Computed Debye temperature, longitudinal speed of sound, Young's modulus and band gap for crystals that contain zinc

This table covers 6 crystals that contain zinc. The Debye temperature, longitudinal speed of sound, Young's modulus and band gap shown for each were computed with PBEsol, and the runs were done in Quantum ESPRESSO.

```
crystal,structure,elastic Debye temperature (K),longitudinal speed of sound (km/s),Young's modulus (GPa),band gap (eV)
ZnAlRh2,P4/mmm,468.39,6.1,269,0.000
LiZnF3,cubic perovskite,409.96,5.9,75,3.083
ZnO,wurtzite,386.56,5.9,108,0.722
ZrZn3,Cu3Au type,350.28,4.9,136,0.000
ZnSe,P4_2/mnm,214.64,4.0,47,1.362
ZnPdF6,R-3,334.99,3.9,65,1.598
```

As a rule, the Young's modulus is lower where the band gap is larger, with some exceptions. One exception is LiZnF3, with a band gap of 3.083 eV and a Young's modulus of 75 GPa, compared with ZnSe, with a band gap of 1.362 eV and a Young's modulus of 47 GPa. Its band gap is larger, but its Young's modulus is higher.